### Results for crystals that contain vanadium: density of states near the Fermi level and Fermi velocity

In the table below are the density of states near the Fermi level and Fermi velocity of 10 crystals that contain vanadium. These values were not taken from elsewhere but calculated by us with WC in SIESTA 5.4.2. All calculations start from structures that had previously been relaxed with PBE. No calculation stands behind the mean atomic mass, which we obtained from the formula of each crystal.

| crystal | DOS within 0.2 eV of the Fermi level (states/eV per atom) | mean Fermi velocity (×10⁵ m/s) | mean atomic mass (u) |
|---|---|---|---|
| VNiSi (half-Heusler) | 1.32 | 1.3 | 46 |
| VCo2Pb (Heusler) | 1.05 | 1.4 | 94 |
| VCo2Si (Heusler) | 0.98 | 1.9 | 49 |
| VGe2B (R3m) | 0.73 | 3.1 | 52 |
| VNi3 (I4/mmm) | 0.69 | 2.6 | 57 |
| VCrH (Cm) | 0.60 | 2.8 | 35 |
| TaVC2 (P-6m2) | 0.57 | 4.5 | 64 |
| VWN2 (P-3m1) | 0.50 | 4.9 | 66 |
| VB (Cmcm) | 0.30 | 3.9 | 31 |
| ScVC2 (R-3m) | 0.22 | 4.0 | 30 |

Looking across the table, the Fermi velocity and the density of states near the Fermi level mostly move in opposite directions, so that a higher Fermi velocity usually comes with a lower density of states near the Fermi level. This tendency does not hold everywhere. TaVC2 has a higher Fermi velocity than VB (4.5 ×10⁵ m/s against 3.9 ×10⁵ m/s), yet its density of states near the Fermi level of 0.57 states/eV per atom is higher than the 0.30 states/eV per atom of VB. The comparison of VWN2 with ScVC2 also runs against the trend, since VWN2 reaches a higher Fermi velocity (4.9 ×10⁵ m/s versus 4.0 ×10⁵ m/s) but its density of states near the Fermi level (0.50 states/eV per atom) is higher than that of ScVC2 (0.22 states/eV per atom).